### Calculated band gap, ionisation energy and electron affinity of films that contain arsenic

The table below gives the band gap, ionisation energy and electron affinity of 6 films that contain arsenic, calculated with optB88-vdW in VASP 6.6.1. All structures had first been relaxed with PBEsol, and the calculations were made on those.

| crystal | crystal structure | film | band gap (eV) | ionisation energy (eV) | electron affinity (eV) |
|---|---|---|---|---|---|
| Al3B5As2N10(11-20) | – | 7 Å, As at the surface | 2.161 | 5.82 | 3.7 |
| Al2In3SbAs4(010) | Cm | 8.5 Å | 1.063 | 5.22 | 4.2 |
| GaAlAs2(11-20) | R3m | 16.0 Å | 0.961 | 5.32 | 4.4 |
| AlGa2As3(010) | Imm2 | 18.1 Å | 0.891 | 5.28 | 4.4 |
| GaInSbAs(11-20) | P3m1 | 10.7 Å | 0.694 | 4.99 | 4.3 |
| In3As2P(010) | Imm2 | 19.2 Å | 0.453 | 5.09 | 4.6 |

The electron affinity and the band gap tend to move in opposite directions: crystals with a larger electron affinity mostly show a smaller band gap. An exception can be seen in GaAlAs2(11-20), whose electron affinity (4.4 eV) is larger than that of GaInSbAs(11-20) (4.3 eV), while its band gap (0.961 eV) is larger than that of GaInSbAs(11-20) (0.694 eV). In the table, Al3B5As2N10(11-20) has the largest band gap and In3As2P(010) the smallest band gap, with values of 2.161 eV and 0.453 eV respectively. Averaged over the 3 crystals that contain indium, the band gap is 0.737 eV. For the remaining crystals it is 1.338 eV.